Ionisation energy and minimum direct gap for a set of films that contain zinc

Below, 16 films that contain zinc are listed together with their ionisation energy and minimum direct gap. All values were obtained from calculations with HSE06@PBE in GPAW 26.7.0. Prior to these calculations, the structures were relaxed with PBE.

| crystal | crystal structure | film | ionisation energy (eV) | minimum direct gap (eV) |
|---|---|---|---|---|
| Ba3ZnP2S(110) | P4/mmm | 9.9 Å | 3.80 | 1.16 |
| LiZnSb(10-10) | P6_3mc | 15.5 Å | 4.52 | 1.18 |
| Zn3Te2O(10-10) | – | 11 Å, O at the surface | 5.67 | 1.28 |
| ZnCdHgTe3(010) | Cm | 4.6 Å | 5.75 | 2.44 |
| Mg4ZnS5(100) | C2/m | 21.2 Å | 5.77 | 2.38 |
| ZnSe2(110) | Pa-3 | 9.0 Å | 5.80 | 1.79 |
| Zn2TeSe(11-20) | R3m | 6.3 Å | 6.02 | 2.54 |
| MgZnCdTe3(11-20) | P3m1 | 4.5 Å | 6.07 | 3.04 |
| ZnBe3TeSe2S(010) | Cm | 3.8 Å | 6.08 | 2.98 |
| Zn3SeS2(10-10) | – | 10 Å, Se at the surface | 6.24 | 2.76 |
| ZnSe(110) | zinc blende | 6.1 Å | 6.41 | 2.87 |
| Zn2SeS(11-20) | P3m1 | 9.9 Å | 6.61 | 3.12 |
| Mg2ZnCdO4(010) | Amm2 | 16.0 Å | 7.04 | 2.64 |
| MgZn3CdHgO6(10-10) | – | 10 Å, Hg at the surface | 7.30 | 2.60 |
| ZnSnO3(100) | C2/m | 19.0 Å | 7.60 | 2.26 |
| ZnWO4(001) | P2/c | 10.0 Å | 9.02 | 5.29 |

- With 9.02 eV, the ionisation energy of ZnWO4(001) is the highest in the table. That of Ba3ZnP2S(110), 3.80 eV, is the lowest.
- As a rule, crystals whose ionisation energy is higher also have a larger minimum direct gap.
- An exception is formed by ZnSnO3(100) and MgZnCdTe3(11-20): ZnSnO3(100) has the higher ionisation energy (7.60 eV against 6.07 eV), yet its minimum direct gap is smaller (2.26 eV against 3.04 eV).
- A similar exception is presented by MgZn3CdHgO6(10-10) in comparison with ZnBe3TeSe2S(010). Although a higher ionisation energy is computed for MgZn3CdHgO6(10-10) (7.30 eV, against 6.08 eV for ZnBe3TeSe2S(010)), a minimum direct gap of 2.60 eV is obtained, which is smaller than the value of 2.98 eV for ZnBe3TeSe2S(010).
- For the 5 crystals that contain oxygen, the mean ionisation energy amounts to 7.33 eV. For all others it is 5.73 eV.